### Band gaps computed for crystals of space group Fdd2

Calculations with HSE06@PBE in GPAW give the band gaps of the 10 crystals of space group Fdd2 shown in the table. All structures had been relaxed with PBE before these calculations were made. The mean atomic mass is not a result of the calculations. It follows directly from the chemical formula.

<table>
<tr><th>crystal</th><th>mean atomic mass (u)</th><th>band gap (eV)</th></tr>
<tr><td>RbPH2O4</td><td>22.8</td><td>6.9</td></tr>
<tr><td>Al2O3</td><td>20.4</td><td>6.2</td></tr>
<tr><td>GeS2</td><td>45.6</td><td>3.4</td></tr>
<tr><td>PtF4</td><td>54.2</td><td>3.2</td></tr>
<tr><td>Bi2O3</td><td>93.2</td><td>3.1</td></tr>
<tr><td>Au2O3</td><td>88.4</td><td>2.4</td></tr>
<tr><td>GeSe2</td><td>76.9</td><td>2.4</td></tr>
<tr><td>Ag2O3</td><td>52.7</td><td>1.7</td></tr>
<tr><td>In2TeS</td><td>97.3</td><td>1.5</td></tr>
<tr><td>Ba6SiGeI4</td><td>119.4</td><td>0.7</td></tr>
</table>

Crystals with a higher mean atomic mass tend to have a smaller band gap. Compare Bi2O3 and Ag2O3: the mean atomic mass is 93.2 u for Bi2O3 and 52.7 u for Ag2O3, so Bi2O3 has the higher mean atomic mass. Its band gap, however, is larger: 3.1 eV against 1.7 eV. Of the crystals in the table, 5 contain oxygen. Their mean band gap is 4.1 eV, against 2.2 eV for the others. The largest band gap in the table belongs to RbPH2O4, with 6.9 eV. The smallest belongs to Ba6SiGeI4, with 0.7 eV.